VASP was used to calculate the outward shift of the neighbours and defect formation energy of 10 point defects in crystals that contain copper with PBEsol, and the results were entered in the table.

| crystal | crystal structure | defect | mean outward shift of neighbours (Å) | defect formation energy (eV) |
|---|---|---|---|---|
| ZrCuSiP | P4/nmm | Zr vacancy, cell of 31 atoms | -0.04 | 4.83 |
| Na3Cu5O4 | Cm | O vacancy (next to 2 Cu), cell of 23 atoms | -0.05 | 3.85 |
| GaInCu2O4 | P-3m1 | O vacancy (next to 1 Cu), cell of 31 atoms | -0.29 | 3.82 |
| InCuSe2 | P-4m2 | In vacancy, cell of 31 atoms | -0.20 | 2.44 |
| TaAl7CuMo2 | Cm | Al vacancy (next to 7 Al, 3 Mo and 2 Ta), cell of 32 atoms | -0.04 | 2.19 |
| Cu8Sb3As | P4mm | Sb vacancy (site 2 of 3), cell of 23 atoms | 0.00 | 1.75 |
| SrHfCu10 | P6/mmm | Cu vacancy (site 1 of 3), cell of 35 atoms | -0.12 | 1.44 |
| ZnNiCu2 | P4/mmm | Cu vacancy, −1.6% biaxial strain in the (001) plane, cell of 31 atoms | -0.03 | 1.21 |
| Cu3N | ReO3 type | Cu vacancy, cell of 31 atoms | 0.01 | 0.82 |
| AlCuO2 | R-3m | Al-on-Cu antisite, +0.8% biaxial strain in the (0001) plane, cell of 28 atoms | 0.04 | -0.38 |

No crystal in the table exceeded the Zr vacancy in ZrCuSiP in defect formation energy, which came to 4.83 eV, and none fell below the Al-on-Cu antisite in AlCuO2, at -0.38 eV. The crystals with the larger outward shift of the neighbours generally had the lower defect formation energy. An exception was the Zr vacancy in ZrCuSiP: its outward shift of the neighbours of -0.04 Å was larger than the -0.20 Å of the In vacancy in InCuSe2, yet its defect formation energy, 4.83 eV, was higher than that of the In vacancy in InCuSe2, 2.44 eV.

Defect energies were calculated for neutral defects, with atoms exchanged with the pure elements.